Point defects in crystals that contain silver: distance to the site's neighbours and change in volume per atom

The table below lists the distance to the site's neighbours and change in volume per atom of 13 point defects in crystals that contain silver, all calculated with r2SCAN in the unnamed code.

```
crystal     crystal structure                      defect  mean distance to neighbours (Å)  change in volume (%)
BaAgBi               P6_3/mmc  Sr-doped, cell of 24 atoms                           3.6582                  -1.2
Mg4Ag3Au                Im-3m  Sn-doped, cell of 32 atoms                           2.9226                   1.1
Cu3Ag3Sn2                  Pm                      25% In                           2.9087                  -0.9
Ag                        fcc                     3.7% Pd                           2.8834                  -0.4
Ag3Pt              Cu3Au type  Co-doped, cell of 32 atoms                           2.8441                  -0.3
Ag3AsS4                Pmn2_1  Te-doped, cell of 32 atoms                           2.7294                   1.5
AgInTe2                 I-42d  Se-doped, cell of 32 atoms                           2.6686                  -1.2
InAgSe2                 I-42d  Hg-doped, cell of 40 atoms                           2.6623                  -0.2
In5AgSe4S4              P-42m  As-doped, cell of 28 atoms                           2.5716                  -0.6
Ga2AgAsSe2              I-4m2  Ge-doped, cell of 30 atoms                           2.5223                   1.0
AgGaS2                  I-42d  Al-doped, cell of 64 atoms                           2.2616                  -0.1
AlAg2BS4                  I-4  Ga-doped, cell of 40 atoms                           2.2608                   2.7
Ag5Pb2O6                P-31m                     16.7% N                           2.1631                  -1.7
```

We could not find any clear connection between the change in volume per atom and the distance to the site's neighbours in these crystals. The change in volume per atom ranges from -1.7 % for Ag5Pb2O6 with 16.7% N up to 2.7 % for Ga-doped AlAg2BS4. Averaged over the 4 crystals that contain sulfur, the change in volume per atom is 0.9 %, compared with -0.4 % for the rest.